This table lists the work function and density of states near the Fermi level of 10 films that contain platinum. All values were calculated with LDA in Quantum ESPRESSO. The geometry of each crystal was relaxed earlier, using PBEsol.

```
crystal	crystal structure	film	work function (eV)	DOS within 0.2 eV of the Fermi level (states/eV per atom)
Sr2CdPt2(100)	Immm	4.5 Å	3.36	0.388
Cu2Pt(001)	I4/mmm	9.8 Å	4.79	0.415
Nb3Pt2W3Si6Ge4(100)	–	12 Å, Pt at the surface	5.07	0.495
Ni2PtIrSi4(010)	–	12 Å, Ir at the surface	5.09	0.358
NiPtSi2(110)	–	9 Å, Ni at the surface	5.10	0.213
PtIrSi2(010)	P2_1/m	7.1 Å	5.11	0.442
FePt(110)	–	8 Å, Fe at the surface	5.32	1.159
VNiPt(001)	–	8 Å, Pt at the surface	5.50	1.071
NbPt2(001)	Immm	8.5 Å	5.55	1.092
FePt2Ru(110)	–	8 Å, Ru at the surface	5.56	1.519
```

Of all crystals here, FePt2Ru(110) has the highest density of states near the Fermi level: 1.519 states/eV per atom. NiPtSi2(110) has the lowest density of states near the Fermi level: 0.213 states/eV per atom. Crystals with a higher density of states near the Fermi level tend to have a larger work function as well. The tendency does not always hold. For Cu2Pt(001) the density of states near the Fermi level is 0.415 states/eV per atom, for NiPtSi2(110) it is 0.213 states/eV per atom. The work function of Cu2Pt(001) is 4.79 eV, which is smaller than the 5.10 eV of NiPtSi2(110). Among the crystals that contain silicon, 4 in all, the mean density of states near the Fermi level is 0.377 states/eV per atom. Among the others it is 0.941 states/eV per atom.